Calculations with r2SCAN in the unnamed code provide the mean nearest-neighbour distance and density of states near the Fermi level of 12 films with (001) faces, which are set out in the table below.

```
crystal             crystal structure                     film  mean nearest-neighbour distance (Å)  DOS within 0.2 eV of the Fermi level (states/eV per atom)
CoNi2PtSi2Ge2(001)                  –   9 Å, Pt at the surface                                 2.35                                                       0.44
TiCu2W(001)                         –   12 Å, W at the surface                                 2.59                                                       0.82
Pd(001)                           fcc                    5.9 Å                                 2.74                                                       2.13
CsSeO4(001)                  I4_1/amd                   10.9 Å                                 1.89                                                       1.40
AlAs(001)                   rock salt                   10.5 Å                                 2.55                                                       0.36
AlPd4Si3(001)                       –  12 Å, Al at the surface                                 2.42                                                       0.25
ThSb(001)                   rock salt                   15.7 Å                                 3.14                                                       0.61
Ba2IrO4(001)                   I4/mmm                    6.5 Å                                 2.24                                                       0.50
FeNi(001)                        Pmma                   12.9 Å                                 2.45                                                       0.59
Ti2AlO5(001)                     Cmcm                   19.3 Å                                 1.86                                                       0.48
Co2PtSi6(001)                    Immm                   11.5 Å                                 2.29                                                       0.41
TiNiSi(001)                      Pnma                    7.0 Å                                 2.37                                                       0.94
```

In this table, the mean nearest-neighbour distance and the density of states near the Fermi level do not appear to be related in any clear way. For the 3 crystals that contain aluminium, the density of states near the Fermi level averages 0.36 states/eV per atom, whereas for the remaining crystals it averages 0.87 states/eV per atom.